# Ionisation energy and electron affinity of sheets that contain antimony

Here are 15 sheets that contain antimony. The ionisation energy and electron affinity in each row come from LDA calculations run in VASP 6.6.1.

```
crystal                     form  ionisation energy (eV)  electron affinity (eV)
BiSbS3              single layer                   6.007                   5.453
Sb4Te3S3            single layer                   5.196                   4.614
Sb2TeSe2    parallel, Se over Se                   5.427                   4.874
Sb4Se5S             single layer                   5.833                   4.901
SbSBr               single layer                   6.035                   5.505
ScSbTeSe2           single layer                   5.820                   5.328
BiSbTeSe2           single layer                   5.761                   4.944
BiSb3Te6            single layer                   5.218                   4.511
Sb2S3                   2 layers                   5.935                   5.058
Bi3SbTe6            single layer                   5.418                   4.602
Sb2TeS2             single layer                   5.311                   4.689
Bi3SbSe6            single layer                   5.912                   5.280
GeSb2Te4            single layer                   5.010                   4.343
Sb8TeSe6S5          single layer                   5.289                   4.691
SnBiSbTe4           single layer                   5.138                   4.525
```

Crystals with a higher ionisation energy mostly have a larger electron affinity too. Compare Sb2S3 and ScSbTeSe2. The ionisation energy of Sb2S3 is higher, 5.935 eV against 5.820 eV, but its electron affinity is smaller: 5.058 eV against 5.328 eV. Split the table: 10 crystals contain tellurium. Their mean electron affinity is 4.712 eV, against 5.239 eV for the rest.